For 9 titanium interstitials, the table gives the defect formation energy and density of states near the Fermi level. These are calculated values, obtained with r2SCAN in the unnamed code.

<table>
<tr><th>crystal</th><th>crystal structure</th><th>defect</th><th>defect formation energy (eV)</th><th>DOS within 0.4 eV of the Fermi level (states/eV per atom)</th></tr>
<tr><td>HfTi4N4</td><td>I4/m</td><td>Ti interstitial, cell of 37 atoms</td><td>6.9</td><td>0.471</td></tr>
<tr><td>Ti2N</td><td>I4_1/amd</td><td>Ti interstitial, cell of 31 atoms</td><td>6.5</td><td>0.526</td></tr>
<tr><td>Ti4As3</td><td>I-43d</td><td>Ti interstitial, cell of 29 atoms</td><td>4.9</td><td>0.676</td></tr>
<tr><td>Ti</td><td>P6/mmm</td><td>Ti interstitial, cell of 37 atoms</td><td>4.2</td><td>1.007</td></tr>
<tr><td>Ti3Mo3P4C2</td><td>P-3m1</td><td>Ti interstitial, cell of 49 atoms</td><td>3.3</td><td>0.399</td></tr>
<tr><td>Ti3MoN2</td><td>Imm2</td><td>Ti interstitial, −3% biaxial strain in the (001) plane, cell of 31 atoms</td><td>2.9</td><td>0.508</td></tr>
<tr><td>TiWC2</td><td>P-6m2</td><td>Ti interstitial, cell of 33 atoms</td><td>2.7</td><td>0.351</td></tr>
<tr><td>Y3Ti3Al2C2</td><td>P4mm</td><td>Ti interstitial, cell of 31 atoms</td><td>1.1</td><td>0.717</td></tr>
<tr><td>Ti5Se4</td><td>I4/m</td><td>Ti interstitial, cell of 28 atoms</td><td>0.8</td><td>0.688</td></tr>
</table>

- We find no clear connection between the density of states near the Fermi level and the defect formation energy of these crystals.
- The density of states near the Fermi level is highest for the Ti interstitial in Ti, at 1.007 states/eV per atom, and lowest for the Ti interstitial in TiWC2, at 0.351 states/eV per atom.
- With densities of states near the Fermi level of 0.676 states/eV per atom and 0.688 states/eV per atom, the Ti interstitial in Ti4As3 and the Ti interstitial in Ti5Se4 are almost alike in this respect, yet the defect formation energy is 4.9 eV for the one and 0.8 eV for the other.